# Band gaps of crystals that contain arsenic

For 9 crystals that contain arsenic, the band gaps were computed at the DD-RSH-CAM level in VASP 6.6.1 and are listed here. The crystal structures had been relaxed with HSE06+D3 before these calculations. The column for mean atomic mass came from the formula alone, not from the calculations.

```
crystal,structure,mean atomic mass (u),band gap (eV)
Sb5As3Se12,Pm,89,1.0
Sb3As5Se12,Pm,84,0.8
SbAs3Se6,Pmc2_1,82,0.9
As2Se3,Pnma,77,1.2
MgAsSe3,R-3,67,2.8
Mg2AsPSe6,R3,63,3.0
AsOF,Cc,37,7.7
AsNF2,Cmc2_1,32,7.7
AsPN2F4,Cm,26,9.0
```

Of the crystals in the table, AsPN2F4 had the largest band gap (9.0 eV) and Sb3As5Se12 the smallest band gap (0.8 eV). Crystals with a larger band gap mostly had a lower mean atomic mass, though not in every case. An exception to this was found in Sb5As3Se12 compared with Sb3As5Se12: 1.0 eV against 0.8 eV for the band gap, which is larger for Sb5As3Se12, but 89 u against 84 u for the mean atomic mass, which is higher for Sb5As3Se12. Taking only the 6 crystals that contain selenium gave a mean band gap of 1.6 eV. The other crystals averaged 8.1 eV.